### Results for crystals of space group R-3m that contain cobalt: density of states near the Fermi level, mean nearest-neighbour distance, density and Fermi velocity

Below are density of states near the Fermi level, mean nearest-neighbour distance, density and Fermi velocity for 10 crystals of space group R-3m that contain cobalt. All numbers come from our own PBEsol calculations in the unnamed code.

| crystal | DOS within 0.2 eV of the Fermi level (states/eV per atom) | mean nearest-neighbour distance (Å) | density (g/cm³) | mean Fermi velocity (×10⁵ m/s) |
|---|---|---|---|---|
| CoNiS2 | 0.795 | 2.121 | 5.16 | 2.18 |
| AlCo | 0.899 | 2.466 | 5.97 | 3.45 |
| TiCo | 1.023 | 2.482 | 6.81 | 3.73 |
| CdCoO2 | 0.953 | 2.171 | 7.73 | 0.98 |
| AlCoAg2 | 0.708 | 2.725 | 8.42 | 3.62 |
| CoCu3 | 0.663 | 2.489 | 9.35 | 4.23 |
| CoRh | 1.274 | 2.495 | 11.04 | 3.47 |
| CoRu | 1.340 | 2.548 | 11.13 | 4.15 |
| CoPtO2 | 0.169 | 1.913 | 11.76 | 6.32 |
| CoW | 1.084 | 2.622 | 15.34 | 4.28 |

- The density and the Fermi velocity tend to rise together here: a higher density usually comes with a higher Fermi velocity.
- Compare CdCoO2 with AlCo: the density of CdCoO2 is higher (7.73 g/cm³ against 5.97 g/cm³), and still its Fermi velocity is lower, at 0.98 ×10⁵ m/s against 3.45 ×10⁵ m/s.
- CoPtO2 has the highest Fermi velocity in the table, at 6.32 ×10⁵ m/s, and CdCoO2 the lowest, at 0.98 ×10⁵ m/s.